# Crystals of two elements: density and volume per atom

Here we turn to 13 crystals of two elements. Their density and volume per atom, as calculated with LAK in VASP 6.6.1, are listed in the table that follows. The mean atomic mass listed in the table follows from the formula of each crystal and does not depend on the calculations.

```
crystal     structure  density (g/cm³)  volume per atom (Å³)  mean atomic mass (u)
TaW              Cmmm             17.3                 17.54                182.39
Cu2Pt    antifluorite             10.7                 16.74                107.39
RbI         rock salt              3.5                 49.94                106.18
AgBr        rock salt              6.0                 26.15                 93.89
NbAs           I4_1md              7.6                 18.29                 83.91
Nb2C            P-31m              7.6                 14.42                 65.94
Si3Ge5             Cm              4.1                 22.63                 55.93
MnFe           P4/mmm              8.7                 10.60                 55.39
TaAl5          P6_322              5.4                 16.07                 52.64
TiFe        CsCl type              6.5                 13.31                 51.86
AlCo        CsCl type              6.2                 11.55                 42.96
SiC              R-3m              3.0                 11.06                 20.05
SiO2           P3_121              2.7                 12.54                 20.03
```

In most cases, a crystal with a larger volume per atom also has a higher mean atomic mass, though this should be read as a tendency rather than a strict rule. AgBr is one case that doesn't fit. Its volume per atom of 26.15 Å³ is larger than the 17.54 Å³ of TaW. Its mean atomic mass of 93.89 u is lower than the 182.39 u of TaW. In the table, RbI has the largest volume per atom and MnFe the smallest, with values of 49.94 Å³ and 10.60 Å³ respectively.